VASP was used to calculate band gaps at the G0W0@PBE level for 7 crystals of space group P-3m1, and the table reports the values obtained. Prior to these calculations, all structures were relaxed with PBEsol. Mean atomic mass is listed for reference. It is determined by the formula and not by the calculations.

<table>
<tr><th>crystal</th><th>mean atomic mass (u)</th><th>band gap (eV)</th></tr>
<tr><td>ScInCu2O4</td><td>43.86</td><td>1.79</td></tr>
<tr><td>ScGaCu2O4</td><td>38.22</td><td>2.23</td></tr>
<tr><td>Cs2PdC2</td><td>79.25</td><td>2.34</td></tr>
<tr><td>LiGaS2</td><td>35.20</td><td>2.46</td></tr>
<tr><td>ScAlCu2O4</td><td>32.88</td><td>3.15</td></tr>
<tr><td>YScAl2O6</td><td>28.38</td><td>5.81</td></tr>
<tr><td>K2SnF6</td><td>34.54</td><td>9.40</td></tr>
</table>

In general, where the band gap is larger, the mean atomic mass is lower. Cs2PdC2 and ScInCu2O4 deviate from this tendency. Cs2PdC2 has the larger band gap of the two (2.34 eV against 1.79 eV), yet its mean atomic mass is higher than that of ScInCu2O4 (79.25 u against 43.86 u). In the series ScAlCu2O4 3.15 eV, ScGaCu2O4 2.23 eV, ScInCu2O4 1.79 eV, one element is replaced by the next one down its group at each step, and the band gap falls at every step.